### Volume per atom, formation energy and density in crystals of three elements

The following table contains the volume per atom, formation energy and density of 18 crystals of three elements. None of the values are measured. They were obtained from calculations with SevenNet-0 in SevenNet 0.13.0. The mean atomic mass needs no calculation, since it is determined by the formula of each crystal.

<table>
<tr><th>crystal</th><th>structure</th><th>mean atomic mass (u)</th><th>volume per atom (Å³)</th><th>formation energy (eV/atom)</th><th>density (g/cm³)</th></tr>
<tr><td>Li2CO3</td><td>C2/m</td><td>12</td><td>9.46</td><td>-1.85</td><td>2.162</td></tr>
<tr><td>Si5GeC6</td><td>P3m1</td><td>24</td><td>10.78</td><td>-0.16</td><td>3.660</td></tr>
<tr><td>ZrSi3O8</td><td>C2/m</td><td>25</td><td>9.16</td><td>-2.68</td><td>4.583</td></tr>
<tr><td>YSc3O6</td><td>R3</td><td>32</td><td>13.04</td><td>-3.51</td><td>4.071</td></tr>
<tr><td>HfSi3O8</td><td>R3m</td><td>33</td><td>20.07</td><td>-2.93</td><td>2.694</td></tr>
<tr><td>CdSiO3</td><td>R-3</td><td>38</td><td>10.70</td><td>-2.01</td><td>5.853</td></tr>
<tr><td>Ti2Co12P7</td><td>P-6</td><td>49</td><td>11.29</td><td>-0.77</td><td>7.139</td></tr>
<tr><td>LaY3O6</td><td>P3m1</td><td>50</td><td>14.57</td><td>-3.49</td><td>5.718</td></tr>
<tr><td>CdSnO3</td><td>Pnma</td><td>56</td><td>12.68</td><td>-1.45</td><td>7.310</td></tr>
<tr><td>HfNbO4</td><td>R-3m</td><td>56</td><td>10.79</td><td>-2.89</td><td>8.601</td></tr>
<tr><td>MnFe2Ni</td><td>Pmmm</td><td>56</td><td>11.81</td><td>0.03</td><td>7.918</td></tr>
<tr><td>Y2SiGe</td><td>Amm2</td><td>70</td><td>22.43</td><td>-0.89</td><td>5.155</td></tr>
<tr><td>V6GePb</td><td>P-6m2</td><td>73</td><td>15.00</td><td>0.06</td><td>8.101</td></tr>
<tr><td>NiCuRh</td><td>P3m1</td><td>75</td><td>12.64</td><td>0.05</td><td>9.862</td></tr>
<tr><td>Nb4As3C</td><td>Pmmm</td><td>76</td><td>16.30</td><td>-0.48</td><td>7.747</td></tr>
<tr><td>Na2HgSe2</td><td>I4/mmm</td><td>81</td><td>30.29</td><td>-0.75</td><td>4.435</td></tr>
<tr><td>Cd3Se2S</td><td>Cm</td><td>88</td><td>28.68</td><td>-0.63</td><td>5.087</td></tr>
<tr><td>LiMgPt4</td><td>P-6</td><td>135</td><td>15.33</td><td>-0.55</td><td>14.648</td></tr>
</table>

In general, the mean atomic mass is higher where the volume per atom is larger, with some exceptions. Not every pair follows this rule. With 20.07 Å³ against 12.64 Å³, HfSi3O8 has a larger volume per atom than NiCuRh, but its mean atomic mass is lower: 33 u compared with 75 u. Among the crystals in the table, Na2HgSe2 has the largest volume per atom, at 30.29 Å³, and ZrSi3O8 the smallest, at 9.16 Å³.